**Calculated volume per atom and formation energy for crystals that contain holmium**

The table below lists the volume per atom and formation energy of 9 crystals that contain holmium, calculated with PBE in VASP. Unlike the other columns, the mean atomic mass came directly from the composition.

| crystal | volume per atom (Å³) | formation energy (eV/atom) | mean atomic mass (u) |
|---|---|---|---|
| Ho2Fe3Sb4 (I4/mmm) | 20.99 | -0.31 | 109.38 |
| HoMg2CoCu8 (P6_3/mmc) | 14.52 | -0.15 | 65.07 |
| HoAl9Fe2 (P6/mmm) | 16.40 | -0.27 | 43.29 |
| Ho2Mn2In (C2/c) | 21.05 | 0.00 | 110.91 |
| Ho2Mn15In2 (R-3m) | 14.21 | 0.12 | 72.82 |
| SmHo2Ga7Fe2 (Amm2) | 19.04 | -0.45 | 90.00 |
| SrHoNiAs2 (Cmc2_1) | 23.40 | -1.02 | 92.22 |
| HoCr2Fe4As6 (Cmcm) | 14.81 | -0.19 | 72.45 |
| HoMnCuSn2 (P4/nmm) | 21.10 | -0.23 | 104.17 |

As a rule, where the mean atomic mass was higher, the volume per atom was larger too. The trend did not hold for Ho2Mn15In2 compared with HoAl9Fe2. Although Ho2Mn15In2 had the higher mean atomic mass (72.82 u versus 43.29 u), its volume per atom (14.21 Å³) was smaller than that of HoAl9Fe2 (16.40 Å³). The upper end of the volume per atom range was 23.40 Å³, for SrHoNiAs2. The lower end was 14.21 Å³, for Ho2Mn15In2. It was taken into account that PBE usually overestimates volumes slightly, which makes densities slightly too low. It was not determined here whether each crystal could actually be produced. Some existed only as calculated structures.